Table of effective electron mass, band gap and effective hole mass for crystals that contain aluminium

The effective electron mass, band gap and effective hole mass shown here for 17 crystals that contain aluminium come from SCAN calculations run in GPAW. The crystal structures were relaxed with PBEsol before these calculations. The mean atomic mass column comes straight from the chemical formula, not from the calculations.

| crystal | mean atomic mass (u) | electron mass (mₑ) | band gap (eV) | hole mass (mₑ) |
|---|---|---|---|---|
| Ga3AlAs4 (I-42m) | 67 | 0.06 | 1.10 | 0.14 |
| AlIn3P4 (Amm2) | 62 | 0.12 | 1.53 | 0.24 |
| AlGa2InS6 (R3) | 47 | 0.14 | 1.37 | 0.63 |
| Al2CuAgSe4 (I-4) | 68 | 0.15 | 1.41 | 0.48 |
| Al2BAs2P (P3m1) | 41 | 0.15 | 0.90 | 0.27 |
| AlGaIn2P4 (Pm) | 56 | 0.16 | 1.35 | 0.24 |
| Al3P2N (P3m1) | 26 | 0.21 | 0.48 | 0.39 |
| YAlN2 (P3m1) | 36 | 0.26 | 2.23 | 1.97 |
| AlGa3O6 (R3) | 33 | 0.28 | 3.99 | 1.46 |
| Al6SbAs3P2 (P31m) | 48 | 0.31 | 1.96 | 0.35 |
| Al2GaBN4 (P3m1) | 24 | 0.32 | 3.99 | 0.65 |
| Al2InAs2P (P3m1) | 58 | 0.34 | 1.21 | 0.23 |
| AlGaO3 (R3c) | 29 | 0.34 | 4.60 | 1.53 |
| MgAl2C2 (P-3m1) | 20 | 0.36 | 2.05 | 0.60 |
| Al2O3 (R-3c) | 20 | 0.39 | 7.01 | 1.05 |
| Al3GaO6 (R3) | 25 | 0.40 | 5.58 | 1.83 |
| ScAl3Ga4P8 (Fmm2) | 41 | 0.43 | 1.89 | 0.46 |

The mean atomic mass and the effective electron mass mostly move in opposite directions, so a higher mean atomic mass usually means a smaller effective electron mass. ScAl3Ga4P8 doesn't follow this tendency: its mean atomic mass is higher than that of Al2GaBN4 (41 u against 24 u), yet its effective electron mass is larger (0.43 mₑ against 0.32 mₑ). Al2InAs2P and Al3P2N also go against the trend. Al2InAs2P has the higher mean atomic mass (58 u against 26 u), yet its effective electron mass is larger (0.34 mₑ against 0.21 mₑ). The 4 crystals that contain oxygen have a mean effective electron mass of 0.35 mₑ, the others one of 0.23 mₑ. At 0.43 mₑ, the effective electron mass of ScAl3Ga4P8 is the largest effective electron mass here. The smallest effective electron mass is that of Ga3AlAs4, at 0.06 mₑ.